Calculated formation energy, minimum optical phonon frequency and maximum zone-centre phonon frequency without LO shift for crystals that contain copper

In this exercise we look at 19 crystals that contain copper. For each one, the formation energy, minimum optical phonon frequency and maximum zone-centre phonon frequency without LO shift were calculated with PET-OMat-S, using UPET.

\begin{tabular}{lrrrr}
\hline
crystal & structure & formation energy (eV/atom) & min. optical phonon at Γ (cm⁻¹) & max. phonon at Γ, no LO shift (cm⁻¹) \\
\hline
KCuTeN2 & P-4m2 & 0.6592 & -223.63 & 333.22 \\
CoCu4Ag & Cm & 0.1916 & 112.57 & 238.26 \\
NiCuRh & Fmm2 & 0.1634 & -91.99 & 247.64 \\
CoCu2Ru & P3m1 & 0.1592 & 85.24 & 270.08 \\
Ni2CuRu & P-6m2 & 0.1071 & 93.67 & 277.36 \\
CoCu2 & P-3m1 & 0.0974 & 101.34 & 243.52 \\
InCuSn2 & P-6m2 & 0.0402 & 43.70 & 177.17 \\
V3Cu2 & I4/mmm & 0.0251 & 134.54 & 301.43 \\
Cu2SnSb & P-6m2 & -0.0032 & 88.78 & 217.19 \\
TaCu2Ru & P4/mmm & -0.0325 & 127.93 & 228.04 \\
TiAl2Cu & R3m & -0.0876 & 86.54 & 334.14 \\
Hf2AlCu & P4/mmm & -0.2341 & 85.43 & 282.70 \\
CdCu2PbTeS3 & Cm & -0.2700 & 48.66 & 263.04 \\
Ga2CuPt & P4/mmm & -0.2859 & 60.58 & 221.93 \\
GaCuAsCl & I2\_12\_12\_1 & -0.3202 & 12.47 & 290.08 \\
Al2CuRu & Amm2 & -0.5010 & 95.50 & 382.15 \\
GaCuSeS & Cc & -0.5228 & 66.56 & 318.31 \\
Na2CuBr2Cl & P3m1 & -1.2292 & -48.38 & 216.85 \\
Na2CuCl3 & P-3m1 & -1.4006 & -34.00 & 240.53 \\
\hline
\end{tabular}

If we sort the crystals by minimum optical phonon frequency, the formation energy values come out in no recognisable order. Of all the crystals listed, KCuTeN2 has the highest formation energy, 0.6592 eV/atom, while Na2CuCl3 has the lowest, -1.4006 eV/atom.

Before going on, check the phonon frequencies for negative values. A negative value here means the frequency is imaginary, and that in turn means the structure is not stable in this form.